**Calculated density and formation energy of crystals of space group I4/mmm that contain iodine**

The table below lists the density and formation energy of 6 crystals of space group I4/mmm that contain iodine, all calculated with SevenNet-0 in SevenNet.

<table>
<tr><th>crystal</th><th>density (g/cm³)</th><th>formation energy (eV/atom)</th></tr>
<tr><td>Cs2HgPdI6</td><td>4.89</td><td>−0.93</td></tr>
<tr><td>Na2Li2I2O</td><td>3.43</td><td>−1.41</td></tr>
<tr><td>Rb2HfI2Cl4</td><td>3.68</td><td>−1.84</td></tr>
<tr><td>K2ReI4Cl2</td><td>4.13</td><td>−0.98</td></tr>
<tr><td>CsRb3I2Br2</td><td>3.31</td><td>−1.74</td></tr>
<tr><td>Ca4CI4</td><td>4.25</td><td>−1.06</td></tr>
</table>

The highest formation energy belongs to Cs2HgPdI6 and the lowest formation energy to Rb2HfI2Cl4, with −0.93 eV/atom and −1.84 eV/atom respectively. Crystals with a higher density mostly have a higher formation energy as well, though the trend is not strict. An exception to this trend shows up with Rb2HfI2Cl4 and Na2Li2I2O. Although Rb2HfI2Cl4 has the higher density of the two (3.68 g/cm³ against 3.43 g/cm³), its formation energy is lower, at −1.84 eV/atom against −1.41 eV/atom.